# Calculated maximum zone-centre phonon frequency without LO shift and volume per atom of crystals that contain calcium

This section reports the maximum zone-centre phonon frequency without LO shift and volume per atom of 10 crystals that contain calcium. The values were calculated with VASP, using PBEsol. Mean atomic masses were derived from the formulas and are not outputs of the calculations. Some of these crystals exist only on paper, and calculations of this kind do not indicate whether the others can be made.

```
crystal           structure  max. phonon at Γ, no LO shift (cm⁻¹)  volume per atom (Å³)  mean atomic mass (u)
SrCaSbI                Pmmm                                 166.4                34.523                 94.09
CaRh2           cubic Laves                                 269.5                17.195                 81.97
CaWPb2O6              Fm-3m                                 863.4                14.155                 73.43
Na2CaSe2               Ibam                                 270.9                29.576                 48.80
SrCa2P2               P-3m1                                 263.5                27.772                 45.94
Ca2MgAsN             P4/mmm                                 551.2                18.874                 38.68
CaZn3O4                  Cm                                 535.8                13.048                 37.53
BaCaTi2O6             Fm-3m                                 803.5                12.045                 36.91
RbCaF3     cubic perovskite                                 407.6                17.521                 36.51
Ca2ZrTiO6              P4mm                                 821.8                13.026                 31.52
```

When the crystals are compared in pairs, the one with the larger volume per atom usually has the lower maximum zone-centre phonon frequency without LO shift. Compare CaWPb2O6 and BaCaTi2O6: the volume per atom is larger for CaWPb2O6 (14.155 Å³ against 12.045 Å³), whereas the maximum zone-centre phonon frequency without LO shift of CaWPb2O6 is higher (863.4 cm⁻¹ against 803.5 cm⁻¹). This does not follow the tendency. Of the crystals listed, CaWPb2O6 has the highest maximum zone-centre phonon frequency without LO shift, 863.4 cm⁻¹, and SrCaSbI has the lowest maximum zone-centre phonon frequency without LO shift, 166.4 cm⁻¹. For CaZn3O4 and Ca2ZrTiO6, the volumes per atom agree closely (13.048 Å³ and 13.026 Å³), while the maximum zone-centre phonon frequency without LO shift is 535.8 cm⁻¹ for the first and 821.8 cm⁻¹ for the second.